This table gives volume per atom and bulk modulus for 10 crystals that contain antimony. The values are not measured. They were calculated with PBEsol, using GPAW 26.7.0.

<table>
<tr><th>crystal</th><th>structure</th><th>volume per atom (Å³)</th><th>bulk modulus (GPa)</th></tr>
<tr><td>K2TaSbO6</td><td>Fm-3m</td><td>12.5</td><td>182.6</td></tr>
<tr><td>CsSbO3</td><td>cubic perovskite</td><td>14.1</td><td>126.2</td></tr>
<tr><td>MnNiSb</td><td>half-Heusler</td><td>16.4</td><td>130.2</td></tr>
<tr><td>GaBSbAs</td><td>R3m</td><td>20.4</td><td>83.6</td></tr>
<tr><td>LuY3Pt4Sb4</td><td>P-43m</td><td>22.9</td><td>111.9</td></tr>
<tr><td>AlSb</td><td>NiAs type</td><td>23.0</td><td>67.2</td></tr>
<tr><td>Al6SbAs3P2</td><td>P31m</td><td>23.0</td><td>73.3</td></tr>
<tr><td>ZnGeSb2</td><td>I-42d</td><td>27.9</td><td>52.9</td></tr>
<tr><td>AlGa3Sb4</td><td>P-43m</td><td>28.7</td><td>53.8</td></tr>
<tr><td>In3Sb2P</td><td>Imm2</td><td>31.0</td><td>50.3</td></tr>
</table>

- Crystals with a larger volume per atom mostly have a lower bulk modulus. This is a tendency, not a strict rule.
- MnNiSb and CsSbO3 do not follow this tendency. MnNiSb has the larger volume per atom (16.4 Å³ against 14.1 Å³), but its bulk modulus is higher (130.2 GPa against 126.2 GPa).
- For the 3 crystals that contain aluminium, the mean bulk modulus is 64.8 GPa, compared with 105.4 GPa for the others.